## Crystals with the rock-salt structure: density and lattice parameter a

This brief covers 12 crystals with the rock-salt structure. The density and lattice parameter a in the table come from my PBE calculations in VASP. I took the mean atomic mass from the formula, not from the calculations.

| crystal | density (g/cm³) | a (Å) | mean atomic mass (u) |
|---|---|---|---|
| KLi | 0.77 | 7.36 | 23.02 |
| NaAl | 1.45 | 6.12 | 24.99 |
| NiH | 7.68 | 3.72 | 29.85 |
| YN | 5.79 | 4.90 | 51.46 |
| RbCl | 2.67 | 6.70 | 60.46 |
| CeC | 7.18 | 5.20 | 76.07 |
| KI | 2.97 | 7.19 | 83.00 |
| PdBr | 7.47 | 5.49 | 93.16 |
| OsF | 11.63 | 4.92 | 104.61 |
| CdTe | 6.92 | 6.13 | 120.00 |
| TaAs | 11.60 | 5.27 | 127.94 |
| CoBi | 11.30 | 5.40 | 133.96 |

I see a tendency for a higher density to go with a smaller lattice parameter a. It is not without exceptions. Compare CoBi with YN: CoBi has the higher density (11.30 g/cm³ versus 5.79 g/cm³), but a lattice parameter a (5.40 Å) that is larger than that of YN (4.90 Å). KLi has the largest lattice parameter a here (7.36 Å), while NiH has the smallest (3.72 Å).